For 7 crystals of two elements, the table shows band gaps. These are results of PBEsol+D3 calculations run in SIESTA. Before these calculations, each structure was relaxed using r2SCAN. Unlike the other columns, mean atomic mass follows from the formula alone.

| crystal | structure | band gap (eV) | mean atomic mass (u) |
|---|---|---|---|
| CdO | P4_2/mnm | 0.00 | 64 |
| In2O3 | R-3c | 1.03 | 56 |
| GaP | R-3m | 0.77 | 50 |
| ZnS | P3m1 | 2.27 | 49 |
| GeC | P3m1 | 1.83 | 42 |
| Al2O3 | R-3c | 6.19 | 20 |
| SiC | R3m | 1.87 | 20 |

On the whole, the band gap is smaller where the mean atomic mass is higher. Not every pair follows the tendency. In2O3 has a higher mean atomic mass than GaP (56 u and 50 u), but its band gap is larger (1.03 eV and 0.77 eV). At the top of the range in band gap stands Al2O3, with 6.19 eV. At the bottom stands CdO, with 0.00 eV. As a rule, PBEsol+D3 underestimates band gaps relative to measurement.